The following table holds the minimum direct gap, electron affinity and ionisation energy of 18 films with (010) faces. Each value was obtained from a PBE calculation in the unnamed code.

| crystal | crystal structure | film | minimum direct gap (eV) | electron affinity (eV) | ionisation energy (eV) |
|---|---|---|---|---|---|
| AlGaIn2P4(010) | Cm | 10.1 Å | 1.40 | 4.22 | 5.37 |
| TiO2(010) | Pbca | 9.3 Å | 2.68 | 5.22 | 7.89 |
| Ga4SbAs2P(010) | Cm | 6.2 Å | 0.57 | 4.68 | 4.98 |
| YScAlInN4(010) | Cm | 5.3 Å | 0.87 | 3.07 | 3.88 |
| SiGeSn(010) | Cm | 4.2 Å, H-capped | 1.97 | 3.15 | 4.99 |
| Al2Ga3SbAs4(010) | Imm2 | 8.3 Å | 0.93 | 3.98 | 4.81 |
| Mg3Zn4Cd2O9(010) | – | 15 Å, Cd at the surface | 0.95 | 4.40 | 5.32 |
| SiGe5(010) | Imm2 | 6.0 Å, H-capped | 1.51 | 3.49 | 4.73 |
| Na3ScCl6(010) | P2_1/c | 14.4 Å | 3.40 | 3.71 | 7.11 |
| SiGe(010) | Amm2 | 13.9 Å, H-capped | 0.87 | 3.55 | 4.41 |
| SiSn(010) | Amm2 | 6.4 Å, H-capped | 0.39 | 3.96 | 4.34 |
| Al6As5P(010) | Cm | 6.0 Å | 0.44 | 5.03 | 5.44 |
| AlGaInAs3(010) | Imm2 | 10.4 Å | 0.94 | 4.15 | 4.96 |
| SiGeO4(010) | P2_1/c | 4.4 Å | 3.09 | 5.56 | 8.64 |
| BiSeCl(010) | Pnma | 8.3 Å | 2.11 | 3.84 | 5.91 |
| Sc2InN3(010) | Immm | 9.2 Å | 1.37 | 2.87 | 4.08 |
| GeSn(010) | P2_1/m | 6.6 Å, H-capped | 0.96 | 3.83 | 4.65 |
| SiO2(010) | Pna2_1 | 10.7 Å | 3.74 | 4.34 | 8.05 |

On the whole, the crystals with the higher ionisation energy are also those with the larger minimum direct gap. One exception is Al6As5P(010). Its ionisation energy of 5.44 eV exceeds the 4.08 eV of Sc2InN3(010), but its minimum direct gap (0.44 eV) is smaller than that of Sc2InN3(010) (1.37 eV). Ga4SbAs2P(010) and SiGeSn(010) match closely in ionisation energy, at 4.98 eV and 4.99 eV respectively. Their minimum direct gaps, 0.57 eV and 1.97 eV, do not. At 3.74 eV, the minimum direct gap of SiO2(010) is the largest in the table. At the other end stands SiSn(010), with 0.39 eV. Averaged over the 4 crystals that contain oxygen, the minimum direct gap is 2.62 eV. For the remaining crystals the mean is 1.27 eV.